Calculated with LDA in SIESTA, the minimum direct gap and electron affinity of 8 films with (110) faces are collected in the table below. All calculations use structures previously relaxed with PBEsol.

```json
[
  {"crystal": "CsKSiF6(110)", "crystal structure": "F-43m", "film": "6.1 Å", "minimum direct gap (eV)": 7.127, "electron affinity (eV)": 0.826},
  {"crystal": "Y2Si2O7(110)", "crystal structure": "C2/m", "film": "16.1 Å", "minimum direct gap (eV)": 4.272, "electron affinity (eV)": 2.270},
  {"crystal": "NaPN2(110)", "crystal structure": "I-42d", "film": "8.8 Å", "minimum direct gap (eV)": 2.852, "electron affinity (eV)": 2.526},
  {"crystal": "HfSiO4(110)", "crystal structure": "I4_1/amd", "film": "7.0 Å", "minimum direct gap (eV)": 4.148, "electron affinity (eV)": 3.938},
  {"crystal": "GaAlN2(110)", "crystal structure": "P4/mmm", "film": "18.6 Å", "minimum direct gap (eV)": 1.200, "electron affinity (eV)": 4.083},
  {"crystal": "SiGeO4(110)", "crystal structure": "C222_1", "film": "10.0 Å", "minimum direct gap (eV)": 3.777, "electron affinity (eV)": 4.622},
  {"crystal": "ZnGeP2(110)", "crystal structure": "I-42d", "film": "7.7 Å", "minimum direct gap (eV)": 1.001, "electron affinity (eV)": 4.756},
  {"crystal": "HfTiSe4(110)", "crystal structure": "I4_1/amd", "film": "9.3 Å", "minimum direct gap (eV)": 0.718, "electron affinity (eV)": 5.383}
]
```

The largest minimum direct gap in the table belongs to CsKSiF6(110), at 7.127 eV, and the smallest to HfTiSe4(110), at 0.718 eV. Where the minimum direct gap is larger, the electron affinity is usually smaller. Compare HfSiO4(110) with NaPN2(110): the minimum direct gap is 4.148 eV against 2.852 eV, while the electron affinity is 3.938 eV against 2.526 eV, so HfSiO4(110) has the larger electron affinity despite the larger minimum direct gap.